For 10 point defects in crystals that contain cobalt, the maximum atomic spin moment and density of states near the Fermi level listed here were obtained from calculations with PBE, carried out in SIESTA. These calculations start from structures that had been relaxed with PBEsol.

```
crystal     crystal structure                                             defect  max. spin moment of an atom (μB)  DOS within 0.4 eV of the Fermi level (states/eV per atom)
Al4CoNiPt2               Amm2    25% Cu, +1.5% biaxial strain in the (001) plane                             0.432                                                      0.444
Al4CoNi3               P4/mmm  8.33% Pt, +1.5% biaxial strain in the (001) plane                             0.465                                                      0.518
HfCoNiSi2               I-4m2                         Pd-doped, cell of 25 atoms                             0.425                                                      0.594
Ti2MnCo               Heusler                          W-doped, cell of 32 atoms                             0.390                                                      0.601
Fe3Co                    Pmma                                             25% Ni                             2.731                                                      0.738
FeCoNiPt                 Pmmm                                             25% Cu                             2.977                                                      0.738
CoNiPtRu                 P4mm                                           12.5% Cu                             1.151                                                      1.301
TaCo2             cubic Laves                         Au-doped, cell of 24 atoms                             0.303                                                      1.354
TaNbCo4                 F-43m                Co-on-Ta antisite, cell of 24 atoms                             1.144                                                      1.423
TiNbCo4                 F-43m                Nb-on-Ti antisite, cell of 24 atoms                             0.085                                                      1.449
```

No clear relation between the density of states near the Fermi level and the maximum atomic spin moment can be discerned in this table. Of the crystals listed, 5 contain nickel. Their mean density of states near the Fermi level is 0.719 states/eV per atom, compared with 1.113 states/eV per atom for the others. At the upper end of the range in density of states near the Fermi level stands the Nb-on-Ti antisite in TiNbCo4, with 1.449 states/eV per atom. At the lower end stands Al4CoNiPt2 with 25% Cu, with 0.444 states/eV per atom.